Calculated volume per atom, density of states near the Fermi level and Fermi velocity for crystals of two elements

For 12 crystals of two elements, the volume per atom, density of states near the Fermi level and Fermi velocity given below were obtained from MS2 calculations performed in VASP 6.6.1. The mean atomic mass is not a result of the calculations but follows directly from the chemical formula.

```
crystal     structure  volume per atom (Å³)  mean atomic mass (u)  DOS within 0.2 eV of the Fermi level (states/eV per atom)  mean Fermi velocity (×10⁵ m/s)
InP         rock salt                  20.5                    73                                                      0.496                            7.01
GePb      zinc blende                  31.6                   140                                                      0.168                            8.17
FePd           P4/mmm                  13.4                    81                                                      0.605                            5.22
MgB2           P6/mmm                   9.5                    15                                                      0.219                            8.27
NbB2           P6/mmm                   9.2                    38                                                      0.340                            8.45
Pt3Sn      Cu3Au type                  15.9                   176                                                      0.301                            3.22
In2Pt    antifluorite                  21.4                   142                                                      0.372                           11.59
MoAs           I4_1md                  15.9                    85                                                      0.644                            3.67
NbN          wurtzite                  13.0                    53                                                      0.267                            3.10
Ag3Au          P4/mmm                  16.8                   130                                                      0.280                           11.71
TaAg3      Cu3Au type                  17.2                   126                                                      1.738                            2.22
YHg2           P6/mmm                  23.4                   163                                                      0.595                            6.03
```

The volume per atom ranges from 9.2 Å³ for NbB2 to 31.6 Å³ for GePb. A larger volume per atom generally goes with a higher mean atomic mass in this set. Comparing InP with Pt3Sn gives a counterexample. The volume per atom of InP (20.5 Å³) exceeds that of Pt3Sn (15.9 Å³), while the mean atomic mass of InP (73 u) is lower than that of Pt3Sn (176 u).